**Debye temperature, elastic constant C33 and volume per atom: values for crystals that contain silver**

Listed here are 9 crystals that contain silver with their Debye temperature, elastic constant C33 and volume per atom. The values were calculated with PBEsol, using SIESTA 5.4.2.

```
crystal	elastic Debye temperature (K)	C33 (GPa)	volume per atom (Å³)
TiAlAg (P3m1)	312.13	223	16.324
CuAg (P4/mmm)	295.09	156	14.111
SrAg2S2 (P-3m1)	270.00	104	21.573
SrAg2Se2 (P-3m1)	200.28	87	24.212
Li4AgCl5 (I4/mmm)	311.79	69	17.805
Mg2AlAgSe4 (I-42m)	213.93	59	25.608
AgInTe2 (I-42d)	156.49	59	33.200
Ag2BrCl (R-3m)	139.75	57	21.694
Ag2I3 (R-3c)	87.56	37	30.991
```

In this table the highest elastic constant C33 belongs to TiAlAg (223 GPa) and the lowest to Ag2I3 (37 GPa). On the whole, the elastic constant C33 is higher where the Debye temperature is higher. The tendency does not hold for Li4AgCl5 and SrAg2S2. With a Debye temperature of 311.79 K, Li4AgCl5 exceeds SrAg2S2 (270.00 K), while its elastic constant C33 of 69 GPa is lower than the 104 GPa of SrAg2S2. The Debye temperatures of TiAlAg and Li4AgCl5, 312.13 K and 311.79 K, are nearly equal, whereas their elastic constants C33, 223 GPa and 69 GPa, are distinctly apart.